The table below lists the elastic constant C44 and volume per atom of 10 crystals of space group P3m1 that contain sulfur. All values were calculated with PBEsol in GPAW.

```
crystal,C44 (GPa),volume per atom (Å³)
MgHg2S3,13.9,24.5
AgGaS2,17.3,18.5
Cd2SeS,14.1,26.3
BeHgS2,28.0,19.3
Hg4Se3S,11.9,28.2
Mg2TeS,11.9,27.5
SrHfS3,40.3,22.8
AlAgS2,24.2,17.9
Cd2HgSeS2,13.8,26.0
Mg2HgTe2S,10.2,29.9
```

The volume per atom and the elastic constant C44 tend to move in opposite directions here: a larger volume per atom usually comes with a lower elastic constant C44. Compare SrHfS3 with AgGaS2. Although SrHfS3 has the larger volume per atom (22.8 Å³ versus 18.5 Å³), its elastic constant C44 of 40.3 GPa is higher than the 17.3 GPa of AgGaS2. Of the crystals in the table, 3 contain magnesium. Their mean volume per atom is 27.3 Å³, while the others average 22.7 Å³.